For 15 crystals that contain oxygen, this entry gives density and band gap as obtained from PBE calculations in VASP.

\begin{tabular}{lrrr}
\hline
crystal & structure & density (g/cm³) & band gap (eV) \\
\hline
La2AlGaO6 & C2/m & 6.704 & 3.935 \\
Ba2Sr2ZrHf3O12 & P-1 & 7.306 & 3.682 \\
HfTa2ZnO8 & P2 & 8.515 & 3.667 \\
CsBiO2 & C2/c & 5.925 & 2.353 \\
TaAlSn2O6 & P4/mmm & 7.285 & 1.227 \\
MgZn3O4 & Pm-3m & 5.866 & 0.994 \\
In3Ag5O4 & Cmmm & 7.425 & 0.000 \\
ZnCu3O4 & Imm2 & 5.852 & 0.000 \\
Fe3NiO4 & Pm-3m & 6.089 & 0.000 \\
Ba2TiNbO6 & Fm-3m & 6.287 & 0.000 \\
Y2BiO2 & I4/mmm & 6.779 & 0.000 \\
Fe3O2F4 & Pmn2\_1 & 4.258 & 0.000 \\
HfVO4 & P2\_1 & 7.127 & 0.000 \\
K2ZrNiO4 & F-43m & 2.763 & 0.000 \\
Mg2CdHg3O6 & P3m1 & 9.174 & 0.000 \\
\hline
\end{tabular}

In this set, the band gap does not follow the density in any recognizable way. Similar density does not imply similar band gap: La2AlGaO6 (6.704 g/cm³, 3.935 eV) and Y2BiO2 (6.779 g/cm³, 0.000 eV) show this.

Among the 3 crystals that contain hafnium, the density averages 7.649 g/cm³. The remaining crystals average 6.201 g/cm³. In this set the density is highest for Mg2CdHg3O6 (9.174 g/cm³) and lowest for K2ZrNiO4 (2.763 g/cm³).